For 6 crystals that contain phosphorus, the table gives the band gaps as we calculate them with r2SCAN+D3(BJ), using the unnamed code. A relaxation with PBE provides the crystal structures for these calculations. We add the mean atomic mass from the formula. It is not a result of the calculations.

<table>
<tr><th>crystal</th><th>structure</th><th>mean atomic mass (u)</th><th>band gap (eV)</th></tr>
<tr><td>GaInSbP</td><td>P3m1</td><td>84.32</td><td>0.000</td></tr>
<tr><td>Ga4SbAs2P</td><td>Cm</td><td>72.68</td><td>0.150</td></tr>
<tr><td>AlGa2In3As3P3</td><td>P31m</td><td>69.05</td><td>0.329</td></tr>
<tr><td>Ga4SbAsP2</td><td>R3m</td><td>67.19</td><td>0.000</td></tr>
<tr><td>Ga3InP4</td><td>Cm</td><td>55.99</td><td>1.317</td></tr>
<tr><td>Ta2NbPO10</td><td>Amm2</td><td>46.13</td><td>3.643</td></tr>
</table>

The mean band gap comes to 0.050 eV for the 3 crystals that contain antimony and to 1.763 eV for the others. The band gap tends to fall as the mean atomic mass rises: where the mean atomic mass is higher, the band gap is mostly smaller. Ga4SbAs2P and Ga4SbAsP2 go against this tendency: Ga4SbAs2P has the higher mean atomic mass (72.68 u against 67.19 u), yet its band gap is larger, 0.150 eV against 0.000 eV.